Maximum zone-centre phonon frequency without LO shift, Fermi velocity, bulk modulus and density of states near the Fermi level of crystals of two elements from calculation

We calculated the maximum zone-centre phonon frequency without LO shift, Fermi velocity, bulk modulus and density of states near the Fermi level of 11 crystals of two elements with optB88-vdW, using VASP, and collect the results in the table below.

```
crystal   structure  max. phonon at Γ, no LO shift (cm⁻¹)  mean Fermi velocity (×10⁵ m/s)  bulk modulus (GPa)  DOS within 0.2 eV of the Fermi level (states/eV per atom)
HfN       rock salt                                   491                          10.610              277.30                                                       0.31
NbMo2        I4/mmm                                   254                           7.503              234.17                                                       0.51
TaMo      CsCl type                                   219                           7.954              233.49                                                       0.61
NbMo      CsCl type                                   248                           8.366              219.23                                                       0.60
TiNi3    Cu3Au type                                   266                           1.687              194.33                                                       0.62
TiMo           Cmmm                                   226                           4.612              179.35                                                       1.16
ZrRh      CsCl type                                   154                           5.449              169.69                                                       0.96
InMo3        P4/mmm                                   258                           3.220              164.26                                                       0.68
Ta3In        P4/mmm                                   176                           3.553              155.32                                                       0.58
NbGe2        I4/mmm                                   208                           6.625              135.35                                                       0.33
TiCu3    Cu3Au type                                   222                           2.335              124.82                                                       1.46
```

With a bulk modulus of 277.30 GPa, HfN stands at the upper end of the range, while TiCu3, at 124.82 GPa, marks the lower end. For the majority of entries, a crystal whose bulk modulus is higher than that of another also has a higher Fermi velocity. For TiNi3 and NbGe2 the trend is reversed: TiNi3 has the higher bulk modulus of the two (194.33 GPa against 135.35 GPa), while its Fermi velocity is lower (1.687 ×10⁵ m/s against 6.625 ×10⁵ m/s).